# Computed band gaps of crystals of space group Pmc2_1 that contain arsenic

Gathered in the table are 6 crystals of space group Pmc2_1 that contain arsenic, together with their band gaps as calculated with VASP using r2SCAN. Unlike the other entries, the mean atomic mass is taken from the formula rather than from the calculations.

| crystal | mean atomic mass (u) | band gap (eV) |
|---|---|---|
| Al2AsP | 39.96 | 2.037 |
| VCrAs2 | 63.20 | 0.000 |
| GaAlAs2 | 61.64 | 1.391 |
| GaInAsP | 72.61 | 0.956 |
| CsRbAs2O4 | 54.03 | 4.197 |
| In2AsP | 83.88 | 0.582 |

The band gap spans the range from 0.000 eV for VCrAs2 to 4.197 eV for CsRbAs2O4. On the whole, the mean atomic mass and the band gap move in opposite directions: where the mean atomic mass is higher, the band gap is usually smaller. A counterexample is provided by GaInAsP, whose mean atomic mass is higher than that of VCrAs2 (72.61 u against 63.20 u) while its band gap is larger (0.956 eV against 0.000 eV).